### Computed change in volume per atom and maximum gap near the Fermi level of selected point defects in crystals that contain phosphorus

Below are the change in volume per atom and maximum gap near the Fermi level of 7 point defects in crystals that contain phosphorus. All values were calculated with PBE in Quantum ESPRESSO.

```
crystal,crystal structure,defect,change in volume (%),max. gap near the Fermi level (eV)
AlP,wurtzite,12.5% S,-0.3,1.741
AlInP2,R3m,"Sn-doped, cell of 52 atoms",0.3,1.267
GaP,zinc blende,6.25% Ge,0.9,1.288
Al2B3PN4,Imm2,6.67% Si,1.5,0.908
Ga3As2P,P3m1,"Se-doped, cell of 24 atoms",3.0,0.244
Al2PN,P3m1,"Pb-doped, cell of 36 atoms",3.3,0.599
B3PN2,Cm,"Ge-doped, cell of 36 atoms",4.3,0.516
```

The maximum gap near the Fermi level ranges from 0.244 eV for Se-doped Ga3As2P to 1.741 eV for AlP with 12.5% S. The change in volume per atom and the maximum gap near the Fermi level tend to move in opposite directions: a larger change in volume per atom usually goes with a smaller maximum gap near the Fermi level. Compared with Sn-doped AlInP2, GaP with 6.25% Ge has a larger change in volume per atom (0.9 % against 0.3 %) but a larger maximum gap near the Fermi level (1.288 eV against 1.267 eV), which runs against the trend.